The table below lists the density of states near the Fermi level, work function and surface energy of 10 films with (0001) faces. All values were calculated with PBEsol in GPAW.

| crystal | crystal structure | film | DOS within 0.2 eV of the Fermi level (states/eV per atom) | work function (eV) | surface energy (J/m²) |
|---|---|---|---|---|---|
| Na(0001) | hcp | 6.2 Å | 0.49 | 3.018 | 0.2 |
| V2O3(0001) | R-3c | 4.7 Å | 0.73 | 3.243 | 1.9 |
| W2Mo5(0001) | R-3m | 19.0 Å | 0.71 | 4.047 | 3.4 |
| Ga(0001) | R-3m | 12.3 Å | 0.46 | 4.494 | 0.8 |
| Zn(0001) | hcp | 7.2 Å | 0.22 | 4.516 | 0.5 |
| Ti(0001) | hcp | 11.5 Å | 1.44 | 4.567 | 2.2 |
| TiCoO3(0001) | R-3 | 13.8 Å | 0.69 | 4.781 | 0.9 |
| LiFe6Ge4(0001) | R-3m | 12.8 Å | 0.74 | 4.886 | 1.7 |
| GaRu3(0001) | P6_3/mmc | 4.3 Å | 1.14 | 4.896 | 1.9 |
| Ni(0001) | hcp | 14.1 Å | 1.97 | 5.250 | 2.2 |

There is a general tendency for the density of states near the Fermi level and the surface energy to rise together, so a higher density of states near the Fermi level usually comes with a higher surface energy. GaRu3(0001) departs from this tendency: its density of states near the Fermi level is higher than that of W2Mo5(0001) (1.14 states/eV per atom against 0.71 states/eV per atom), yet its surface energy is lower (1.9 J/m² against 3.4 J/m²).